Ionisation energy, electron affinity and minimum direct gap of films with (11-20) faces

Below are 8 films with (11-20) faces with their ionisation energy, electron affinity and minimum direct gap. Each value was calculated in SIESTA with PBE+D3(BJ).

| crystal | crystal structure | film | ionisation energy (eV) | electron affinity (eV) | minimum direct gap (eV) |
|---|---|---|---|---|---|
| CsRbH2(11-20) | R-3m | 6.6 Å | 2.6 | 0.7 | 2.02 |
| Li3As(11-20) | P6/mmm | 9.0 Å | 3.9 | 2.7 | 1.16 |
| HgCdTe2(11-20) | R3m | 4.6 Å | 5.1 | 3.2 | 1.87 |
| Al2PN(11-20) | P3m1 | 6.9 Å | 5.2 | 3.6 | 1.61 |
| ZnCdTe2(11-20) | R3m | 4.5 Å | 5.3 | 3.0 | 2.36 |
| CdHgS2(11-20) | P3m1 | 6.3 Å | 5.9 | 4.1 | 1.83 |
| Cd2SeS(11-20) | P3m1 | 8.6 Å | 6.1 | 4.2 | 1.87 |
| CdZnS2(11-20) | – | 8 Å, S at the surface | 6.1 | 3.7 | 2.41 |

5 crystals in the table contain cadmium. Their mean ionisation energy is 5.7 eV, against 3.9 eV for the rest. The table shows a trend. Where the ionisation energy is higher, the electron affinity is mostly larger. ZnCdTe2(11-20) is an exception. Its ionisation energy is higher than that of HgCdTe2(11-20) (5.3 eV against 5.1 eV). Yet its electron affinity is smaller: 3.0 eV against 3.2 eV.